Point defects in crystals that contain niobium: change in volume per atom, substitution energy, gap between filled and empty levels and distance to the site's neighbours

Here are 6 point defects in crystals that contain niobium, each with its change in volume per atom, substitution energy, gap between filled and empty levels and distance to the site's neighbours. The numbers come from calculations with PBEsol, run in the unnamed plane-wave code.

```
crystal  crystal structure                      defect  change in volume (%)  substitution energy (eV)  gap between filled and empty levels (eV)  mean distance to neighbours (Å)
LiNbO2            P6_3/mmc  As-doped, cell of 32 atoms                 10.77                      6.93                                     0.000                            2.476
ScNbO4                P2/c  La-doped, cell of 24 atoms                  4.00                      0.51                                     3.470                            2.373
LiNbO3                 R3c  La-doped, cell of 40 atoms                  3.79                      4.40                                     0.000                            2.318
TaNbN2              Cmc2_1  Hf-doped, cell of 32 atoms                  0.53                     -0.26                                     0.000                            2.252
TaNbO5                  Pm   F-doped, cell of 28 atoms                  0.43                     -0.63                                     0.000                            2.023
KNbO3                 Amm2  Na-doped, cell of 30 atoms                 -0.64                      0.31                                     1.966                            2.824
```

Look down the table, and a pattern appears. A larger change in volume per atom generally goes with a higher substitution energy. La-doped ScNbO4 and La-doped LiNbO3 break the pattern. The change in volume per atom of La-doped ScNbO4, 4.00 %, is larger than the 3.79 % of La-doped LiNbO3. Even so, its substitution energy is lower: 0.51 eV against 4.40 eV. The change in volume per atom is largest for As-doped LiNbO2 (10.77 %) and smallest for Na-doped KNbO3 (-0.64 %). The defects are all neutral. Their energies are given for atoms exchanged with the pure elements.